Calculated with PBE in VASP 6.6.1: volume per atom and density of 16 crystals of space group P1. Mean atomic mass is a property of the formula, not a result of these runs.

```
crystal,mean atomic mass (u),volume per atom (Å³),density (g/cm³)
Si,28,20,2.3
TiSi16,29,19,2.6
SiN2,19,12,2.6
Si7N8O2,20,12,2.7
Mg5CdSe6,59,27,3.6
MgBe2I6,89,41,3.6
Ti7Si16,34,15,3.8
Al3InSb4,85,32,4.5
CsAg2,116,37,5.2
In3P2,81,26,5.2
Cu2H3,26,8,5.7
In2SbSe3,98,27,6.1
Sn2PbO3,82,20,6.9
Tm3BF,107,25,7.3
Pb4TeSe3,149,32,7.7
Cu6Au9Ru5,133,15,14.5
```

14.5 g/cm³ for Cu6Au9Ru5 is the highest density listed. The lowest is 2.3 g/cm³, for Si. Mostly, the density is higher in crystals whose mean atomic mass is higher. Against the trend, MgBe2I6 has a higher mean atomic mass than Cu2H3, 89 u against 26 u, and a density that is lower, 3.6 g/cm³ against 5.7 g/cm³. The heavier atoms of MgBe2I6 would raise its density, but they take up more room: 41 Å³ per atom, versus 8 Å³ for Cu2H3. Since density is mean atomic mass over volume per atom, this is what makes MgBe2I6 the less dense crystal. Averaged over the 5 crystals that contain silicon, the density comes to 2.8 g/cm³. Over the others it comes to 6.4 g/cm³.